### Crystals of space group Imm2: minimum direct gaps

Listed here are 14 crystals of space group Imm2 together with their minimum direct gaps. The values come from HSE06 calculations run in VASP. Before these calculations, all structures were relaxed with PBE. Unlike the other columns, the mean atomic mass is taken from the formula, not calculated.

```
crystal,minimum direct gap (eV),mean atomic mass (u)
Al2GaIn2Sb5,0.83,96.2
SnPb4Te4Se,0.80,153.7
Al2GaAs2P,2.41,50.8
InSbTeS2,0.62,85.7
Cd3TeSeS,1.30,96.0
AlGaInN3,2.35,42.3
Ga3As2P,1.53,65.0
LaYAl2O6,5.77,37.8
Ga3SbP2,1.32,65.5
LaAl2BiO6,4.49,49.8
Si5Ge,1.71,35.5
AlIn4AsP4,1.34,68.5
HfTiPb2O6,4.23,73.7
BaSrHf2O6,5.38,67.8
```

The minimum direct gap is largest for LaYAl2O6 and smallest for InSbTeS2, with values of 5.77 eV and 0.62 eV. On the whole, the minimum direct gap and the mean atomic mass move in opposite directions: a larger minimum direct gap mostly goes with a lower mean atomic mass.

For BaSrHf2O6 and Si5Ge, the relation is reversed. The minimum direct gap of BaSrHf2O6 is larger (5.38 eV against 1.71 eV), but its mean atomic mass is higher (67.8 u against 35.5 u). The same kind of exception appears for HfTiPb2O6 and Ga3As2P. Of the two, HfTiPb2O6 has the larger minimum direct gap, 4.23 eV against 1.53 eV, but its mean atomic mass is higher: 73.7 u against 65.0 u for Ga3As2P. Of the crystals listed, 4 contain oxygen. Their mean minimum direct gap is 4.97 eV, compared with 1.42 eV for the others.

Not all of these crystals have necessarily been made. Calculations like these cannot tell, and some exist only on paper.